These 12 crystals that contain lutetium are listed with their band gap, density and density of states near the Fermi level, which we calculated with r2SCAN in VASP.

| crystal | structure | band gap (eV) | density (g/cm³) | DOS within 0.2 eV of the Fermi level (states/eV per atom) |
|---|---|---|---|---|
| ThLuAl6 | P-6m2 | 0.00 | 5.9 | 0.2 |
| LuPO3 | R-3c | 0.00 | 6.5 | 0.6 |
| Lu3InC | Pm-3m | 0.00 | 10.0 | 0.1 |
| LuS | rock salt | 0.00 | 8.9 | 0.4 |
| LuYAl6 | P4/mmm | 0.00 | 4.8 | 0.3 |
| LuS | zinc blende | 0.00 | 6.6 | 0.4 |
| LuPb2AsSe6 | P4/mmm | 0.00 | 6.6 | 0.7 |
| LuGe2 | Cmmm | 0.00 | 8.8 | 0.3 |
| Lu2InNi2 | P4/mbm | 0.00 | 10.4 | 0.5 |
| LuNi2 | cubic Laves | 0.00 | 11.3 | 0.6 |
| LaLuTi2O6 | I-42m | 0.00 | 7.2 | 0.6 |
| Lu2Pd2Si | P4/mbm | 0.00 | 10.1 | 0.5 |

The density spans from LuYAl6, at 4.8 g/cm³, to LuNi2, at 11.3 g/cm³. There is no clear pattern between density and density of states near the Fermi level across these crystals.